Point defects in crystals that contain sulfur: maximum gap near the Fermi level and maximum atomic spin moment

This section reports calculated values of the maximum gap near the Fermi level and maximum atomic spin moment for 11 point defects in crystals that contain sulfur. All calculations were carried out in VASP at the HSE03 level. The crystal structures had been relaxed with r2SCAN beforehand.

```
crystal     crystal structure                                                   defect  max. gap near the Fermi level (eV)  max. spin moment of an atom (μB)
LuScB2S6                  R-3                               Pb-doped, cell of 40 atoms                               1.961                              0.11
ZrSn2S6                     –                                           8.33% P, sheet                               1.028                              0.30
Mg3HgSe2S2               P3m1                                                 12.5% As                               1.327                              0.31
Mg2BeSeS2                P3m1                             Be vacancy, cell of 23 atoms                               2.627                              0.40
Mg2SeS                    R3m      Mg vacancy (next to 3 S and 1 Se), cell of 31 atoms                               2.445                              0.39
MgCdSeS                  P3m1                             Mg vacancy, cell of 35 atoms                               2.150                              0.20
CrCuS2                    R3m                         H interstitial, cell of 29 atoms                               0.418                              3.11
Sb2S3                       –  Sb-on-S antisite (2-fold site), sheet, cell of 30 atoms                               0.924                              0.32
NaYbS2                   R-3m                             Yb vacancy, cell of 27 atoms                               2.739                              0.28
Cu2WS4                      –                                            25% As, sheet                               1.002                              0.25
SnPS3                      Pc          S-on-P antisite (site 2 of 2), cell of 40 atoms                               1.194                              0.36
```

The crystals the H interstitial in CrCuS2 and Pb-doped LuScB2S6 mark the two ends of the range in maximum atomic spin moment, with 3.11 μB and 0.11 μB, respectively. Comparing the columns for maximum atomic spin moment and maximum gap near the Fermi level reveals no consistent trend.